**Calculated minimum direct gap, mean nearest-neighbour distance and formation energy of crystals of space group C2/m**

The table lists the minimum direct gap, mean nearest-neighbour distance and formation energy of 9 crystals of space group C2/m, which we calculate with HSE06 in VASP 6.6.1. The formula alone gives the mean atomic mass, so this column is not a calculated result.

```
crystal    mean atomic mass (u)  minimum direct gap (eV)  mean nearest-neighbour distance (Å)  formation energy (eV/atom)
SiO2                      20.03                    8.167                                 1.76                       -2.75
Mg2SiGeO6                 24.53                    5.736                                 1.87                       -2.41
Li2LaAlO4                 30.47                    4.618                                 1.89                       -2.58
Ca2HgC3N6                 33.40                    3.017                                 1.53                       -0.46
Mg2GeSnO6                 33.59                    4.279                                 1.97                       -2.06
AlWO4                     45.80                    2.415                                 1.90                       -2.54
Sr2CuAuO4                 62.47                    2.858                                 2.09                       -1.61
Ba2TaBiO6                 76.06                    3.598                                 2.17                       -2.62
HgPb4Te5                 166.74                    1.038                                 3.14                       -0.37
```

Sorting the rows by minimum direct gap shows that the mean atomic mass mostly drops along the way, so a larger minimum direct gap tends to mean a lower mean atomic mass. Ba2TaBiO6 and AlWO4 go against this tendency. The minimum direct gap of Ba2TaBiO6 is larger (3.598 eV against 2.415 eV), yet its mean atomic mass is higher (76.06 u against 45.80 u). The minimum direct gap ranges from 1.038 eV for HgPb4Te5 to 8.167 eV for SiO2.